Each row is one of 8 point defects in crystals that contain sulfur, and the columns give the change in volume per atom, density of states near the Fermi level and distance to the site's neighbours. The numbers are calculated, using PBE as implemented in VASP.

```
crystal     crystal structure                                          defect  change in volume (%)  DOS within 0.4 eV of the Fermi level (states/eV per atom)  mean distance to neighbours (Å)
Cu2SeS                   P3m1                                        11.1% Sb                   0.3                                                       0.36                             2.55
Co3S4                   Fd-3m                                        12.5% Te                   4.6                                                       0.59                             2.50
Cd2SeS                   R-3m                       I-doped, cell of 28 atoms                   2.4                                                       0.08                             3.08
MgCu5S6                    Cm                                          20% Al                   2.5                                                       0.62                             2.30
Li2Mg3As2S             P4/mmm                       I-doped, cell of 32 atoms                   3.2                                                       0.16                             2.91
Ni3S2                     R32  25% Cl, −3% biaxial strain in the (0001) plane                   2.5                                                       0.65                             2.34
Ti4TeS3                 P-6m2                                           25% W                  -1.2                                                       0.81                             2.46
Hf2S                 P6_3/mmc                       N-doped, cell of 24 atoms                  -2.2                                                       0.40                             2.44
```

If you sort by distance to the site's neighbours, the density of states near the Fermi level tends to drop as you go along. It is a tendency, not a strict rule. Ti4TeS3 with 25% W and MgCu5S6 with 20% Al go against the trend. Ti4TeS3 with 25% W has the larger distance to the site's neighbours of the two (2.46 Å versus 2.30 Å), but its density of states near the Fermi level of 0.81 states/eV per atom is higher than the 0.62 states/eV per atom we get for MgCu5S6 with 20% Al.

Ti4TeS3 with 25% W (2.46 Å) and N-doped Hf2S (2.44 Å) are close in distance to the site's neighbours. In density of states near the Fermi level they are clearly apart, at 0.81 states/eV per atom and 0.40 states/eV per atom. If you scan the distance to the site's neighbours column, the top value belongs to I-doped Cd2SeS with 3.08 Å and the bottom value to MgCu5S6 with 20% Al with 2.30 Å.